## A table of ionisation energy, minimum direct gap and electron affinity for films that contain nitrogen

We calculated the ionisation energy, minimum direct gap and electron affinity of 13 films that contain nitrogen with TPSS, using VASP. The results are shown in the table below. The atomic positions and cell shapes come from an earlier relaxation with PBE.

```
crystal           crystal structure                     film  ionisation energy (eV)  minimum direct gap (eV)  electron affinity (eV)
ScAlN2(001)                       –   9 Å, Al at the surface                     5.4                     0.56                     4.8
AlGaIn2N4(11-20)               P3m1                    6.7 Å                     5.4                     1.04                     4.4
Ga4AsP2N(100)                     –    8 Å, N at the surface                     5.4                     1.47                     3.9
HgGeAsN(11-20)                 P3m1                    3.9 Å                     5.2                     1.78                     3.5
ScInN2(001)                       –   9 Å, In at the surface                     3.9                     0.62                     3.5
GaAlN2(100)                       –  10 Å, Al at the surface                     5.8                     2.40                     3.4
SrSnN2(100)                  P4/nmm                    8.0 Å                     3.6                     0.30                     3.4
Ta2Nb3N5(100)                    C2                    5.2 Å                     3.2                     0.23                     3.1
HfGeN2O(010)                     Cc                    6.2 Å                     5.0                     2.08                     2.9
MgSiN2(110)                   I-42d                    4.9 Å                     5.0                     2.31                     2.9
Al2Ga3SbN6(100)                   –  10 Å, Sb at the surface                     5.1                     2.38                     2.8
AlN(10-10)                 wurtzite                   13.5 Å                     5.6                     2.90                     2.8
NbN(110)                     I4_1md                    7.2 Å                     2.7                     0.21                     2.5
```

Comparing any two crystals in the table, the one with the higher ionisation energy will usually have the larger minimum direct gap too. This is a general pattern rather than a rule without exceptions. We can see an exception when we compare ScAlN2(001) with HfGeN2O(010). ScAlN2(001) has the higher ionisation energy (5.4 eV against 5.0 eV), and yet its minimum direct gap of 0.56 eV is smaller than the 2.08 eV of HfGeN2O(010). Of all the crystals in the table, AlN(10-10) has the largest minimum direct gap, at 2.90 eV, and NbN(110) has the smallest minimum direct gap, at 0.21 eV.